The table reports volume per atom and density of states near the Fermi level for 10 crystals of three elements. These values were not measured but calculated, with PBEsol in VASP.

| crystal | structure | volume per atom (Å³) | DOS within 0.2 eV of the Fermi level (states/eV per atom) |
|---|---|---|---|
| HfNbSe4 | P-4m2 | 21.88 | 0.8 |
| Mn2Ni5Pt | Cmmm | 11.46 | 1.1 |
| AlGaBi2 | P3m1 | 31.83 | 0.0 |
| In3AgO2 | R-3m | 21.08 | 0.4 |
| InNiSn | half-Heusler | 19.30 | 0.4 |
| Pt4GeSn | P-6m2 | 16.04 | 0.5 |
| YCu2Sn | Heusler | 17.46 | 0.3 |
| AlIn5Pt3 | P3m1 | 20.88 | 0.4 |
| ZrTi4N5 | R-3m | 9.80 | 0.4 |
| GaCu6Pb | Pmm2 | 13.52 | 0.3 |

When the crystals are compared by volume per atom, no consistent pattern in the density of states near the Fermi level emerges. The density of states near the Fermi level is highest for Mn2Ni5Pt (1.1 states/eV per atom) and lowest for AlGaBi2 (0.0 states/eV per atom). A mean density of states near the Fermi level of 0.7 states/eV per atom is obtained for the 3 crystals that contain platinum, and one of 0.4 states/eV per atom for the rest.